### Density and mean nearest-neighbour distance of crystals of space group Pm that contain sulfur

This table lists the density and mean nearest-neighbour distance of 11 crystals of space group Pm that contain sulfur, calculated with MACE-MPA-0+D3(BJ) in MACE. Mean atomic masses are included for reference. They follow from the formula of each crystal.

| crystal | density (g/cm³) | mean atomic mass (u) | mean nearest-neighbour distance (Å) |
|---|---|---|---|
| Bi2Sb2TeSe3S2 | 6.55 | 109.0 | 2.816 |
| Bi4Se3SCl4 | 6.27 | 103.9 | 2.816 |
| W4Se3S5 | 8.31 | 94.4 | 2.441 |
| WMoSe3S | 7.59 | 91.5 | 2.473 |
| Zn2CdHgSe2S2 | 5.74 | 83.2 | 2.432 |
| Cd5HgS6 | 5.19 | 79.6 | 2.542 |
| PtSn3Se3S5 | 5.84 | 79.0 | 2.540 |
| HfSn3Se3S5 | 5.57 | 77.7 | 2.597 |
| MgCd3Se2S2 | 4.60 | 72.9 | 2.540 |
| Sn2SeS3 | 4.96 | 68.8 | 2.598 |
| Zn3Cd2HgS6 | 5.05 | 67.8 | 2.393 |

Values of the density lie between 4.60 g/cm³, for MgCd3Se2S2, and 8.31 g/cm³, for W4Se3S5. A higher density goes, for most of the crystals, with a higher mean atomic mass. One case that departs from this is W4Se3S5, whose density of 8.31 g/cm³ exceeds the 6.55 g/cm³ of Bi2Sb2TeSe3S2, while its mean atomic mass of 94.4 u is lower than the 109.0 u of Bi2Sb2TeSe3S2. Density is the mean atomic mass divided by the volume per atom. For Bi2Sb2TeSe3S2 the volume per atom is 27.62 Å³ and for W4Se3S5 it is 18.86 Å³, and this larger volume makes Bi2Sb2TeSe3S2 less dense than W4Se3S5 despite its heavier atoms. A second departure from the tendency appears in the comparison of WMoSe3S with Bi4Se3SCl4. Here WMoSe3S has the higher density (7.59 g/cm³ versus 6.27 g/cm³), whereas its mean atomic mass, 91.5 u, is lower than the 103.9 u computed for Bi4Se3SCl4. The volume per atom of Bi4Se3SCl4 is 27.50 Å³, compared with 20.00 Å³ for WMoSe3S. This difference outweighs the heavier atoms of Bi4Se3SCl4, which is why Bi4Se3SCl4 is the less dense crystal. The mean density is 5.14 g/cm³ for the 4 crystals that contain cadmium and 6.44 g/cm³ for the rest of the table.